# Minimum direct gaps across crystals of space group P4/mmm

Below you'll find minimum direct gaps for 10 crystals of space group P4/mmm. These are calculated values. I used FLEUR MaX-R8.1 with PBE. All crystal structures come from an earlier relaxation with r2SCAN. The mean atomic mass follows from the formula alone. The calculations don't give it.

```
crystal,minimum direct gap (eV),mean atomic mass (u)
ScAlN2,0.72,25
RbNaH2,2.05,28
Sc3GaN4,0.25,33
KNaCl2,4.78,33
ScAl2InN4,1.04,34
BaCaTi2O6,2.08,37
SrCaPCl,0.20,49
NaAgCl2,3.36,50
Sr2SeS,2.35,72
CsGeI2Br,0.48,108
```

There is no clear trend between minimum direct gap and mean atomic mass in these crystals. I split the table. The 3 crystals that contain sodium average 3.40 eV in minimum direct gap. The remaining ones average 1.02 eV. Of all these crystals, KNaCl2 has the largest minimum direct gap and SrCaPCl the smallest. The values are 4.78 eV and 0.20 eV.